**Computed densities of states near the Fermi level for crystals of two elements**

For this sheet I ran AM05 calculations in Quantum ESPRESSO 7.5 on 10 crystals of two elements. The table gives the resulting densities of states near the Fermi level. Before these calculations, I relaxed the crystal structures with PBEsol. The mean atomic mass is not a result of my calculations. It follows directly from the formula.

| crystal | mean atomic mass (u) | DOS within 0.2 eV of the Fermi level (states/eV per atom) |
|---|---|---|
| Ta3Mo2 (Fmmm) | 146.9 | 0.79 |
| In3Sn (I4/mmm) | 115.8 | 0.42 |
| Si2C (I-4m2) | 22.7 | 0.23 |
| NiSi (Pnma) | 43.4 | 0.26 |
| NbO2 (rutile) | 41.6 | 0.50 |
| HfHg2 (cubic Laves) | 193.2 | 1.08 |
| NiB (Pnma) | 34.8 | 0.40 |
| Au3Se2 (P-42_1m) | 149.8 | 0.71 |
| Zr2Ni (I4/mcm) | 80.4 | 1.02 |
| Co2Pd (P-6m2) | 74.8 | 0.96 |

In most cases, the crystal with the higher mean atomic mass also has the higher density of states near the Fermi level. I note an exception in Au3Se2 and Zr2Ni: Au3Se2 has the higher mean atomic mass (149.8 u, against 80.4 u for Zr2Ni), while its density of states near the Fermi level of 0.71 states/eV per atom is lower than the 1.02 states/eV per atom of Zr2Ni. I find the highest density of states near the Fermi level for HfHg2 (1.08 states/eV per atom) and the lowest for Si2C (0.23 states/eV per atom).